Point defects in crystals that contain phosphorus and their change in volume per atom, maximum atomic spin moment and gap between filled and empty levels

We calculated the change in volume per atom, maximum atomic spin moment and gap between filled and empty levels of 8 point defects in crystals that contain phosphorus. The method was HSE06. The calculations ran in the unnamed plane-wave code.

| crystal | crystal structure | defect | change in volume (%) | max. spin moment of an atom (μB) | gap between filled and empty levels (eV) |
|---|---|---|---|---|---|
| KPH2O4 | Fdd2 | Ge-doped, cell of 32 atoms | 4.4 | 0.405 | 2.158 |
| Mg2PN3 | Cmc2_1 | 12.5% Sb | 5.0 | 0.173 | 1.398 |
| CdSiP2 | I-42d | Ti-doped, cell of 40 atoms | -0.3 | 1.446 | 1.363 |
| CdGeP2 | I-42d | Ta-doped, cell of 32 atoms | 1.0 | 0.486 | 0.686 |
| GaP | zinc blende | 6.25% Se | 1.6 | 0.321 | 0.639 |
| MgSnAsP | I2_12_12_1 | Ge-doped, cell of 32 atoms | 0.5 | 0.347 | 0.604 |
| Ga7SbAs3P3 | Imm2 | Fe-doped, cell of 28 atoms | 0.1 | 3.820 | 0.488 |
| SrRuP2O8 | C2/m | Ge-doped, cell of 36 atoms | 1.5 | 1.507 | 0.346 |

The change in volume per atom ranges from -0.3 % for Ti-doped CdSiP2 to 5.0 % for Mg2PN3 with 12.5% Sb. Compare the change in volume per atom with the maximum atomic spin moment. Where the change in volume per atom is larger, the maximum atomic spin moment tends to be smaller. Compare Ge-doped SrRuP2O8 with Ge-doped MgSnAsP. Ge-doped SrRuP2O8 has a change in volume per atom of 1.5 %, Ge-doped MgSnAsP one of 0.5 %. Still, Ge-doped SrRuP2O8 has a larger maximum atomic spin moment, with 1.507 μB against 0.347 μB.